Shear modulus, mean nearest-neighbour distance, density and bulk modulus calculated for crystals that contain niobium

The table contains 14 crystals that contain niobium together with their shear modulus, mean nearest-neighbour distance, density and bulk modulus, which were calculated with PBE in the unnamed code.

| crystal | shear modulus (GPa) | mean nearest-neighbour distance (Å) | density (g/cm³) | bulk modulus (GPa) |
|---|---|---|---|---|
| NbSi2 (P6_222) | 141.31 | 2.589 | 5.598 | 175 |
| NbN (zinc blende) | 28.57 | 2.063 | 6.568 | 227 |
| Ti5Nb2N7 (C2/m) | 175.24 | 2.119 | 6.241 | 285 |
| NbZn2 (cubic Laves) | 85.86 | 2.664 | 8.211 | 142 |
| Hf3NbC4 (Pm-3m) | 194.25 | 2.303 | 11.499 | 252 |
| NbAu3Se4 (P-43m) | 16.56 | 2.554 | 7.216 | 31 |
| NbP (WC type) | 112.64 | 2.547 | 6.410 | 185 |
| Ba4NbSbS8 (C2/m) | 23.52 | 2.678 | 4.302 | 49 |
| TaNbCN (Pmm2) | 183.89 | 2.248 | 11.074 | 300 |
| LaYNb2O8 (C2) | 33.08 | 1.970 | 5.569 | 101 |
| Ti2NbRu4Mo (Pmmm) | 90.64 | 2.660 | 9.536 | 234 |
| Nb2Se5 (C2/m) | 9.34 | 2.433 | 3.891 | 22 |
| AgNbO3 (Fd-3m) | 49.78 | 2.126 | 5.681 | 119 |
| NbAu3Se3S (R3m) | 17.28 | 2.475 | 7.033 | 32 |

Crystals with a higher bulk modulus tended to have a higher shear modulus as well. An exception to this was NbN: its bulk modulus (227 GPa) was higher than that of NbZn2 (142 GPa), but its shear modulus (28.57 GPa) was lower than that of NbZn2 (85.86 GPa). At the top end, the shear modulus of Hf3NbC4 was 194.25 GPa. At the bottom end was Nb2Se5, with a shear modulus of 9.34 GPa. Splitting the table into the 3 crystals that contain selenium and the rest gave a mean shear modulus of 14.39 GPa for the first group and 101.71 GPa for the second.

The volumes from PBE were likely slightly too large, which would make the densities slightly too low.